Summary of maximum atomic spin moment, defect formation energy and maximum gap near the Fermi level in hydrogen interstitials in crystals that contain oxygen

Using VASP with r2SCAN, we computed the maximum atomic spin moment, defect formation energy and maximum gap near the Fermi level of 12 hydrogen interstitials in crystals that contain oxygen. The table summarizes the results.

| crystal | crystal structure | defect | max. spin moment of an atom (μB) | defect formation energy (eV) | max. gap near the Fermi level (eV) |
|---|---|---|---|---|---|
| NbFeO4 | P2/c | H interstitial, cell of 25 atoms | 4.111 | −0.352 | 1.082 |
| YVO4 | I4_1/amd | H interstitial, cell of 37 atoms | 0.877 | 0.796 | 2.848 |
| BiAsO4 | P2_1/c | H interstitial, cell of 25 atoms | 0.235 | 0.910 | 1.534 |
| TiZn2O4 | P4_322 | H interstitial, cell of 29 atoms | 0.472 | 1.322 | 2.423 |
| ScAsO4 | I4_1/amd | H interstitial, cell of 37 atoms | 0.248 | 1.366 | 2.038 |
| Y2TaNbO8 | C2 | H interstitial, cell of 25 atoms | 0.726 | 1.692 | 3.346 |
| YScTa2O8 | P2 | H interstitial, cell of 25 atoms | 0.329 | 2.067 | 3.654 |
| LaYGeO5 | Pc | H interstitial, cell of 33 atoms | 0.198 | 2.096 | 2.575 |
| K6Si2O7 | P2_1/c | H interstitial, cell of 31 atoms | 0.115 | 2.246 | 3.266 |
| Mg6ZnCdO8 | P2/m | H interstitial, cell of 33 atoms | 0.165 | 2.570 | 2.340 |
| ScAlO3 | R3c | H interstitial, cell of 71 atoms | 0.124 | 3.639 | 5.299 |
| Al2O3 | R-3c | H interstitial, cell of 41 atoms | 0.372 | 3.685 | 3.109 |

The highest defect formation energy in the table belongs to the H interstitial in Al2O3 (3.685 eV), the lowest to the H interstitial in NbFeO4 (−0.352 eV). Crystals with a larger maximum atomic spin moment tend to have a lower defect formation energy. Despite a maximum atomic spin moment of 0.372 μB, larger than the 0.198 μB of the H interstitial in LaYGeO5, the H interstitial in Al2O3 has a defect formation energy of 3.685 eV, which is higher than the 2.096 eV of the H interstitial in LaYGeO5.